Each row is one of 15 crystals of space group Imma, and the columns give the shear modulus, minimum optical phonon frequency and longitudinal speed of sound. The numbers are calculated, using MACE-MPA-0 as implemented in MACE 0.3.16.

| crystal | shear modulus (GPa) | min. optical phonon at Γ (cm⁻¹) | longitudinal speed of sound (km/s) |
|---|---|---|---|
| FeCoB2 | 155 | 171 | 8.010 |
| FeNi2Pt | 102 | 75 | 5.390 |
| YAlO3 | 82 | 91 | 7.429 |
| Y2TaBiO7 | 78 | -96 | 5.958 |
| Y2NbBiO7 | 72 | -131 | 6.273 |
| ZrTaAl4 | 71 | 76 | 6.074 |
| Zr2SiN4 | 71 | 77 | 7.247 |
| TiSnO3 | 69 | -171 | 6.606 |
| AlCuIr | 57 | -92 | 5.000 |
| AlCuPt | 54 | -93 | 4.578 |
| ScPdIr | 49 | -45 | 4.478 |
| CrCu2O4 | 36 | 122 | 5.954 |
| GeSnSe4 | 16 | 47 | 3.166 |
| ZrSnSe4 | 14 | 31 | 2.932 |
| MoSnSe4 | 13 | -147 | 2.759 |

In general, a higher longitudinal speed of sound comes with a higher shear modulus in this table, with some exceptions. Not every pair fits. For TiSnO3 the longitudinal speed of sound is 6.606 km/s and for FeNi2Pt it is 5.390 km/s, so TiSnO3 is ahead there. Its shear modulus, however, is lower: 69 GPa for TiSnO3, 102 GPa for FeNi2Pt. A quick split helps here: the 3 crystals that contain selenium come to 2.952 km/s in mean longitudinal speed of sound, the others to 6.083 km/s. If you scan the longitudinal speed of sound column, the top value belongs to FeCoB2 with 8.010 km/s and the bottom value to MoSnSe4 with 2.759 km/s. If a frequency in this table comes out below zero, read it as an imaginary frequency. It shows that the structure would not stay in this form.